### Crystals that contain germanium: melting point, density and mean nearest-neighbour distance

For 6 crystals that contain germanium, we collect here the melting point, density and mean nearest-neighbour distance as obtained from PBEsol calculations carried out in Quantum ESPRESSO. Melting was simulated with a machine-learned potential, and the result corrected to PBEsol. The column for mean atomic mass is derived from the chemical formula rather than from the calculations.

```
crystal,melting point (K),mean atomic mass (u),density (g/cm³),mean nearest-neighbour distance (Å)
Ca2Ge (antifluorite),1198.29,50.9,2.82,3.08
Mg2Ge (antifluorite),1093.10,40.4,3.13,2.75
CdGeAs2 (I-42d),689.12,83.7,5.57,2.49
CdGeP2 (I-42d),800.67,61.7,4.63,2.39
ZnGeP2 (I-42d),1032.41,50.0,4.22,2.33
Cu2HgGeS4 (I-42m),966.21,66.1,5.63,2.30
```

- On the whole, the melting point is lower where the density is higher, although the trend is not strict.
- Among the departures from this tendency is Cu2HgGeS4. Its density of 5.63 g/cm³ exceeds the 5.57 g/cm³ of CdGeAs2, whereas its melting point (966.21 K) is higher than the 689.12 K found for CdGeAs2.
- With densities of 5.57 g/cm³ and 5.63 g/cm³, CdGeAs2 and Cu2HgGeS4 are almost alike in this respect, but their melting points, 689.12 K and 966.21 K, are clearly apart.
- The highest melting point in the table belongs to Ca2Ge (1198.29 K), and the lowest to CdGeAs2 (689.12 K).